Here you will find 18 crystals of space group Cm with their band gap and volume per atom, each value calculated using LDA as implemented in SIESTA 5.4.2.

```
crystal      band gap (eV)  volume per atom (Å³)
Na2MgSnSe3S           0.81                 27.88
GaSbTeSe2             0.00                 25.10
Ga4SbAsP2             0.26                 22.42
PdPt3Te4              0.00                 22.12
Ga4In2AsP5            0.89                 22.00
AlIn3B2As6            0.00                 21.78
Zn2SeS                1.79                 20.56
AlGa3P4               1.35                 19.99
NbW3TeSe4S3           0.00                 19.75
Ti2Se3S               0.00                 19.41
WSeS                  0.87                 18.55
W2SeS3                0.77                 17.62
Mg3SnO4               2.07                 13.13
SiGe5C4               0.00                 13.10
ZrSi2SnSO7            1.48                 12.32
Mg2Zn5CdO8            0.99                 11.93
Mg3CuO4               0.00                 10.77
NbW2CN2               0.00                 10.17
```

Of all entries, Na2MgSnSe3S has the largest volume per atom (27.88 Å³) and NbW2CN2 has the smallest volume per atom (10.17 Å³). There is no clear trend linking the band gap to the volume per atom in this set.

LDA usually gives volumes slightly smaller than measured, and so densities slightly too high.